**Band gap and shear modulus for a set of crystals that contain silicon**

Below are 6 crystals that contain silicon with their band gap and shear modulus. I computed every value in SIESTA at the BLYP level.

| crystal | structure | band gap (eV) | shear modulus (GPa) |
|---|---|---|---|
| NiSi | P2_13 | 0.00 | 25.0 |
| NiSi | NiAs type | 0.00 | 46.1 |
| Si3N4 | P6_3/m | 4.17 | 123.2 |
| TiSiO4 | F-43m | 3.93 | 25.2 |
| Si3N4 | I-43d | 4.05 | 153.2 |
| CsRbSiF6 | F-43m | 6.96 | 6.3 |

NiSi (P2_13) and TiSiO4 show how far apart the band gap can be at nearly equal shear modulus: 25.0 GPa and 25.2 GPa for the shear modulus, 0.00 eV and 3.93 eV for the band gap. In this table I see no clear relation between the shear modulus and the band gap.